For 13 films that contain silicon, unnamed-code calculations at the HSE06 level give the mean nearest-neighbour distance, electron affinity, band gap and surface energy shown below.

| crystal | crystal structure | film | mean nearest-neighbour distance (Å) | electron affinity (eV) | band gap (eV) | surface energy (J/m²) |
|---|---|---|---|---|---|---|
| SiO2(101) | rutile | 9.0 Å | 1.67 | 2.0 | 6.097 | 2.03 |
| ZnSiO3(11-20) | R-3 | 7.1 Å | 1.75 | 3.4 | 4.704 | 1.12 |
| MgSiO3(110) | Cmcm | 10.3 Å | 1.80 | 2.0 | 5.138 | 1.46 |
| CdSiN2(010) | Pna2_1 | 13.3 Å | 1.84 | 3.5 | 2.637 | 1.83 |
| Cu2SiS3(110) | Cmc2_1 | 10.9 Å | 2.15 | 3.5 | 2.542 | 0.39 |
| AlSiP3(001) | Pnma | 12.1 Å | 2.24 | 4.5 | 1.050 | 0.74 |
| CdAg2SiS4(100) | I-42m | 13.8 Å | 2.26 | 4.9 | 1.701 | 0.65 |
| SrCu2SiS4(100) | I-42m | 12.3 Å | 2.29 | 3.0 | 2.608 | 0.35 |
| CdSiP2(110) | I-42d | 14.0 Å | 2.31 | 4.1 | 1.815 | 0.78 |
| Cd2SiSnP4(100) | I-4 | 14.4 Å | 2.36 | 3.8 | 1.556 | 0.86 |
| Ag2SiSe3(100) | Cmc2_1 | 6.0 Å | 2.37 | 3.6 | 2.439 | 0.11 |
| Ag2SiTe3(010) | Cmc2_1 | 7.6 Å | 2.56 | 3.8 | 1.851 | 0.16 |
| Sr3SiO(100) | Pnma | 14.1 Å | 2.64 | 1.5 | 0.422 | 0.60 |

Of all entries, Sr3SiO(100) has the largest mean nearest-neighbour distance (2.64 Å) and SiO2(101) the smallest (1.67 Å). By and large, the crystals with the larger band gap are those with the smaller mean nearest-neighbour distance. Compare Ag2SiSe3(100) with AlSiP3(001). With 2.439 eV, Ag2SiSe3(100) has the larger band gap (against 1.050 eV), yet its mean nearest-neighbour distance of 2.37 Å is larger than the 2.24 Å of AlSiP3(001). With almost equal band gaps, 2.637 eV and 2.608 eV, CdSiN2(010) and SrCu2SiS4(100) still differ clearly in mean nearest-neighbour distance: 1.84 Å against 2.29 Å.